Calculated values of elastic constant C11, Grüneisen parameter, density and elastic constant C12 for a set of crystals of space group Pm-3m

Each row below is one of 7 crystals of space group Pm-3m, with its elastic constant C11, Grüneisen parameter, density and elastic constant C12 as calculated by UPET 0.3.1 using PET-OMAD-S.

<table>
<tr><th>crystal</th><th>C11 (GPa)</th><th>Grüneisen parameter at 300 K</th><th>density (g/cm³)</th><th>C12 (GPa)</th></tr>
<tr><td>Sc3TiN4</td><td>486</td><td>1.810</td><td>4.688</td><td>108</td></tr>
<tr><td>CaB6</td><td>404</td><td>1.161</td><td>2.477</td><td>11</td></tr>
<tr><td>YRh3B</td><td>338</td><td>1.665</td><td>9.518</td><td>112</td></tr>
<tr><td>LuRh3B</td><td>329</td><td>1.688</td><td>11.711</td><td>117</td></tr>
<tr><td>Ti3InC</td><td>283</td><td>1.403</td><td>6.065</td><td>78</td></tr>
<tr><td>Sc3InN</td><td>215</td><td>1.379</td><td>5.090</td><td>54</td></tr>
<tr><td>Sc3SnB</td><td>198</td><td>1.145</td><td>4.506</td><td>27</td></tr>
</table>

At the upper end of the density range is LuRh3B, with 11.711 g/cm³. At the lower end is CaB6, with 2.477 g/cm³. Looking at density and elastic constant C12 side by side, most crystals with a higher density also show a higher elastic constant C12. One exception is Ti3InC. Its density is higher than that of Sc3TiN4 (6.065 g/cm³ against 4.688 g/cm³), yet its elastic constant C12 is lower (78 GPa against 108 GPa). The 3 crystals that contain scandium have a mean density of 4.761 g/cm³. The others average 7.443 g/cm³.